Calculated volume per atom, estimated Vickers hardness and Debye temperature of crystals that contain antimony

Here are 11 crystals that contain antimony with their volume per atom, estimated Vickers hardness and Debye temperature. Every value comes from an r2SCAN calculation run in VASP 6.6.1.

| crystal | structure | volume per atom (Å³) | estimated Vickers hardness (GPa) | elastic Debye temperature (K) |
|---|---|---|---|---|
| Al3SbAsP | Imm2 | 24.062 | 6.32 | 393.6 |
| Ga4SbP3 | Amm2 | 22.246 | 7.42 | 383.2 |
| In4SbAsP2 | P-42m | 28.639 | 4.39 | 256.4 |
| Al3GaSb4 | Amm2 | 29.399 | 4.98 | 290.0 |
| In2SbAs | P-4m2 | 31.804 | 3.71 | 220.3 |
| AlB3Sb4 | Amm2 | 21.032 | 9.16 | 399.6 |
| In4Sb3As | P-4m2 | 33.496 | 3.53 | 211.4 |
| Al4GaSb2As3 | I-4m2 | 25.279 | 6.01 | 344.9 |
| In2SbP | P-4m2 | 30.227 | 3.99 | 239.1 |
| InBSbP | R3m | 21.924 | 7.45 | 360.7 |
| GaIn3Sb4 | Amm2 | 33.642 | 3.60 | 212.6 |

Of all the crystals here, AlB3Sb4 has the highest Debye temperature (399.6 K) and In4Sb3As the lowest (211.4 K). There is a clear tendency here for a higher Debye temperature to come with a higher estimated Vickers hardness. The trend does not hold for Al3SbAsP and InBSbP. With 393.6 K against 360.7 K, Al3SbAsP is the one whose Debye temperature is higher, but its estimated Vickers hardness is lower (6.32 GPa against 7.45 GPa). Averaged over the 6 crystals that contain indium, the Debye temperature is 250.1 K. Averaged over all the others, it is 362.3 K. Al3SbAsP and AlB3Sb4 have nearly the same Debye temperature, 393.6 K and 399.6 K, but clearly different estimated Vickers hardnesses: 6.32 GPa against 9.16 GPa.